This table gives calculated values of the lattice parameter a and minimum direct gap for 6 crystals with the rock-salt structure that contain oxygen. The calculations used LDA and were carried out in GPAW 26.7.0.

| crystal | a (Å) | minimum direct gap (eV) |
|---|---|---|
| BeO | 3.60 | 8.875 |
| MgO | 4.16 | 5.026 |
| CaO | 4.72 | 3.859 |
| SrO | 5.08 | 3.227 |
| ZnO | 4.21 | 2.728 |
| BaO | 5.46 | 1.710 |

The values of the lattice parameter a span the interval between 3.60 Å, found for BeO, and 5.46 Å, found for BaO. The lattice parameter a and the minimum direct gap vary largely in opposite directions: a larger lattice parameter a usually coincides with a smaller minimum direct gap. CaO and ZnO do not follow the tendency. The lattice parameter a is 4.72 Å for CaO and 4.21 Å for ZnO, so larger for CaO, while the minimum direct gap of CaO (3.859 eV) is larger than that of ZnO (2.728 eV). In the series BeO 3.60 Å, MgO 4.16 Å, CaO 4.72 Å, SrO 5.08 Å, BaO 5.46 Å, a single element is replaced by the next one down its group of the periodic table, and the lattice parameter a rises at each step.